# Results for crystals of space group Amm2 that contain nitrogen: density, formation energy and mean nearest-neighbour distance

The table below lists the density, formation energy and mean nearest-neighbour distance of 10 crystals of space group Amm2 that contain nitrogen, all of which were calculated with PET-MAD-S 1.6 in UPET.

| crystal | density (g/cm³) | formation energy (eV/atom) | mean nearest-neighbour distance (Å) |
|---|---|---|---|
| AlB3P2N2 | 3.071 | −0.2406 | 1.771 |
| Sr4Bi2PN | 5.462 | −0.8584 | 2.881 |
| HfPN3 | 5.863 | −1.0771 | 1.726 |
| Nb2SiN | 6.937 | −0.6090 | 2.316 |
| Zr2HfTi2NbN6 | 7.894 | −1.8009 | 2.163 |
| Hf3Nb5C5N3 | 9.946 | −1.1270 | 2.222 |
| Zr3Hf3C2N4 | 10.087 | −1.7157 | 2.271 |
| Hf2TiNbN2 | 10.313 | −1.3251 | 2.124 |
| Hf3Nb5N8 | 10.320 | −1.4806 | 2.195 |
| TaWMoN3 | 13.470 | −0.6539 | 2.177 |

Among these crystals, Sr4Bi2PN has the largest mean nearest-neighbour distance, at 2.881 Å, while HfPN3 has the smallest, at 1.726 Å. As far as this table shows, the density and the mean nearest-neighbour distance vary independently of each other.